## Arsenic-doped crystals: calculated substitution energy, distance to the site's neighbours and change in volume per atom

The table below lists the substitution energy, distance to the site's neighbours and change in volume per atom of 17 arsenic-doped crystals, calculated with PBE+D3(BJ) in the unnamed plane-wave code.

```
crystal       crystal structure                                                                defect  substitution energy (eV)  mean distance to neighbours (Å)  change in volume (%)
TaMoS4                    P-6m2                                            As-doped, cell of 54 atoms                       1.9                             2.55                 −0.01
Pt2TeSe2S                    Pm                                            As-doped, cell of 24 atoms                       0.2                             2.54                 −0.23
NbWMo2S8                     Pm                                            As-doped, cell of 36 atoms                       1.9                             2.54                 −0.46
InSe                        R3m                                            As-doped, cell of 28 atoms                       1.5                             2.62                 −0.52
WS2                    P6_3/mmc  As-doped, +2.4% biaxial strain in the (0001) plane, cell of 24 atoms                       2.0                             2.54                 −0.75
Hf4SeS7                    P3m1                                            As-doped, cell of 36 atoms                       2.9                             2.64                 −0.80
PdBi2                    I4/mmm   As-doped, −1.2% biaxial strain in the (001) plane, cell of 27 atoms                       0.3                             3.29                 −0.94
Mo2Te3Se                   P3m1                                            As-doped, cell of 24 atoms                       1.1                             2.54                 −0.95
Ti2Se3S                    P3m1                                            As-doped, cell of 24 atoms                       1.5                             2.55                 −1.08
WMo3Se3S5                    Pm                                            As-doped, cell of 24 atoms                       1.4                             2.54                 −1.24
ZrHfS4                     P2/m     As-doped, +2% biaxial strain in the (100) plane, cell of 24 atoms                       2.7                             2.69                 −1.32
TaSeS                      P3m1                                            As-doped, cell of 36 atoms                       1.6                             2.60                 −1.37
VSe2                  CdI2 type  As-doped, +1.5% biaxial strain in the (0001) plane, cell of 24 atoms                       1.0                             2.50                 −1.42
GaIn3Se3S                  P3m1    As-doped, −3% biaxial strain in the (0001) plane, cell of 32 atoms                       2.0                             2.57                 −1.66
Mo4TeSe4S3                   Cm                                            As-doped, cell of 24 atoms                       1.4                             2.51                 −1.68
Bi3Sb3Te5Se4                 P1                                            As-doped, cell of 30 atoms                       1.0                             2.83                 −1.74
Ga3In3Te4Se2                 Cm                                            As-doped, cell of 36 atoms                       1.0                             2.57                 −2.38
```

At the top of the distance to the site's neighbours range sits As-doped PdBi2 with 3.29 Å. At the bottom is As-doped VSe2 with 2.50 Å. No clear relation between substitution energy and distance to the site's neighbours shows up in this table. Energies are for neutral defects, with the pure elements as the source and sink of atoms.